Here we compare 10 films that contain aluminium. For each, the table gives the density of states near the Fermi level and maximum atomic spin moment. These were calculated with PBE, using GPAW 26.7.0.

| crystal | crystal structure | film | DOS within 0.2 eV of the Fermi level (states/eV per atom) | max. spin moment of an atom (μB) |
|---|---|---|---|---|
| MnAlNiPd(110) | P4mm | 6.3 Å | 0.47 | 3.8 |
| MnAlNi(11-20) | P6_3/mmc | 6.2 Å | 0.94 | 3.3 |
| Mn2AlGa(101) | – | 9 Å, Al at the surface | 0.74 | 2.9 |
| Na2Mn3Al5Ge5(100) | – | 10 Å, Na at the surface | 0.50 | 2.4 |
| Li3Al2Fe3(110) | – | 8 Å, Li at the surface | 0.71 | 2.2 |
| AlCoAg(11-20) | P3m1 | 5.6 Å | 0.84 | 1.6 |
| AlCoCu(110) | half-Heusler | 9.8 Å | 1.01 | 1.3 |
| Ti2Al3(111) | – | 12 Å, Ti at the surface | 0.88 | 0.5 |
| Al2CoNi(001) | Cmcm | 8.2 Å | 0.58 | 0.0 |
| Al3CoNi2(010) | Cmmm | 6.1 Å | 0.50 | 0.0 |

The density of states near the Fermi level is highest for AlCoCu(110) (1.01 states/eV per atom). It is lowest for MnAlNiPd(110) (0.47 states/eV per atom). Compare the density of states near the Fermi level with the maximum atomic spin moment. No clear pattern connects the two in this table.